### Computed bulk modulus, mean nearest-neighbour distance and Young's modulus of crystals that contain arsenic

All 7 crystals that contain arsenic in the table were run through UPET with PET-OMAD-S to obtain their bulk modulus, mean nearest-neighbour distance and Young's modulus.

| crystal | structure | bulk modulus (GPa) | mean nearest-neighbour distance (Å) | Young's modulus (GPa) |
|---|---|---|---|---|
| NaAsF6 | Fm-3m | 21 | 1.8451 | 22.6 |
| Nb3V3As2 | R32 | 174 | 2.5131 | 219.2 |
| Al3GaSb2As2 | Cmm2 | 57 | 2.5265 | 81.5 |
| Al7Sb4As3 | Cm | 56 | 2.5309 | 78.4 |
| In3SbAsP | Cm | 52 | 2.6100 | 62.7 |
| GaIn3Sb2As2 | P-4m2 | 48 | 2.6540 | 60.8 |
| Ca6As2Br3Cl3 | P-4m2 | 39 | 2.8482 | 61.9 |

Looking down the Young's modulus column, the values run from 22.6 GPa for NaAsF6 to 219.2 GPa for Nb3V3As2. Crystals with a higher bulk modulus tend to have a higher Young's modulus as well, though not in every case. Compared with Ca6As2Br3Cl3, GaIn3Sb2As2 has a higher bulk modulus, 48 GPa against 39 GPa, and nevertheless a lower Young's modulus, 60.8 GPa against 61.9 GPa.